## Calculated maximum shift of a host atom and outward shift of the neighbours of silicon vacancies

Each row of the table is one of 8 silicon vacancies. The columns give the maximum shift of a host atom and outward shift of the neighbours. All entries were obtained with r2SCAN in VASP.

| crystal | crystal structure | defect | max. shift of a host atom (Å) | mean outward shift of neighbours (Å) |
|---|---|---|---|---|
| Si3As4 | P-43m | Si vacancy, cell of 27 atoms | 0.80 | -0.6 |
| Si3Sn | P3m1 | Si vacancy (next to 1 Si and 3 Sn), cell of 35 atoms | 0.40 | -0.3 |
| Si11C | Cm | Si vacancy (site 2 of 11), cell of 35 atoms | 0.57 | -0.3 |
| MgCuSi | P-62m | Si vacancy (next to 6 Cu and 3 Mg), cell of 26 atoms | 0.55 | -0.1 |
| WSi2 | I4/mmm | Si vacancy, cell of 26 atoms | 0.12 | 0.0 |
| TiSi4C5 | R3m | Si vacancy (site 1 of 4), cell of 39 atoms | 0.38 | 0.3 |
| MgZnSiO4 | Cm | Si vacancy (site 2 of 2), cell of 27 atoms | 0.66 | 0.3 |
| Si5C | P-6m2 | Si vacancy (site 1 of 5), cell of 35 atoms | 0.76 | 0.5 |

The maximum shift of a host atom ranges from 0.12 Å for the Si vacancy in WSi2 to 0.80 Å for the Si vacancy in Si3As4. Sorting the crystals by outward shift of the neighbours does not put them in any clear order of maximum shift of a host atom.